I calculated the minimum direct gaps of 15 crystals that contain aluminium with LDA in SIESTA 5.4.2, and the table below lists the results. The crystal structures were relaxed beforehand with r2SCAN, not with the method used here. The mean atomic mass is determined by the formula and is not a computed result. Some of these crystals exist only on paper, and calculations like these do not show which of them can be made.

\begin{tabular}{lrrr}
\hline
crystal & structure & minimum direct gap (eV) & mean atomic mass (u) \\
\hline
AlFe2BiO6 & R3 & 0.4 & 44.4 \\
AlGaInP3 & P6\_3mc & 0.9 & 50.7 \\
AlGaIn2P4 & P-4m2 & 1.2 & 56.3 \\
Al7GaAs8 & P-4m2 & 1.4 & 53.6 \\
Al3InP4 & P-4m2 & 1.5 & 40.0 \\
Al2Ga3P5 & R3m & 1.8 & 41.8 \\
ZnAlGaSe4 & I-4 & 1.9 & 68.3 \\
ScAlInN3 & Imm2 & 2.0 & 38.1 \\
Sc3AlGa2N6 & Cm & 2.2 & 32.1 \\
ScAl5N6 & P-4m2 & 2.7 & 22.0 \\
Al2Ga2SnO8 & C2/m & 2.8 & 33.9 \\
ScAlGa2N4 & Pm & 2.9 & 33.4 \\
Mg3AlGaO6 & R3m & 3.1 & 24.1 \\
TaAlO4 & C2/m & 4.3 & 45.3 \\
Al2O3 & R3m & 4.3 & 20.4 \\
\hline
\end{tabular}

Mean minimum direct gap: 1.4 eV over the 4 crystals that contain phosphorus, 2.5 eV over the rest. Where the mean atomic mass is higher, the minimum direct gap tends to be smaller, with some exceptions. Compare TaAlO4 with Sc3AlGa2N6: the first has the higher mean atomic mass (45.3 u against 32.1 u) and still the larger minimum direct gap (4.3 eV against 2.2 eV).